# Computed density and lattice parameter a of crystals of space group P6/mmm that contain ruthenium

Each row is one of 11 crystals of space group P6/mmm that contain ruthenium, and the columns give the density and lattice parameter a. The numbers are calculated, using PBEsol as implemented in Quantum ESPRESSO.

| crystal | density (g/cm³) | a (Å) |
|---|---|---|
| La2Pt3Ru3B4 | 12.2 | 5.693 |
| YRu3Pb2 | 11.2 | 5.705 |
| LaRu3As2 | 9.6 | 5.655 |
| YRu3Sn2 | 9.2 | 5.644 |
| YIn2Ru3 | 9.2 | 5.482 |
| LaRu3SiGe | 9.0 | 5.610 |
| LaRu3Si2 | 8.5 | 5.609 |
| SrZrRu6Si4 | 7.9 | 5.484 |
| YRu3Si2 | 7.9 | 5.480 |
| BaRu2 | 7.5 | 4.074 |
| YAl2Ru3 | 7.5 | 5.388 |

In general, a higher density comes with a larger lattice parameter a in this table, with some exceptions. One pair that breaks the pattern is YIn2Ru3 and LaRu3Si2. The density of YIn2Ru3 is 9.2 g/cm³ and that of LaRu3Si2 is 8.5 g/cm³, yet the lattice parameter a of YIn2Ru3, 5.482 Å, is smaller than the 5.609 Å of LaRu3Si2. It is worth remembering that some of these crystals exist only on paper, and calculations of this kind do not show which of them can be made.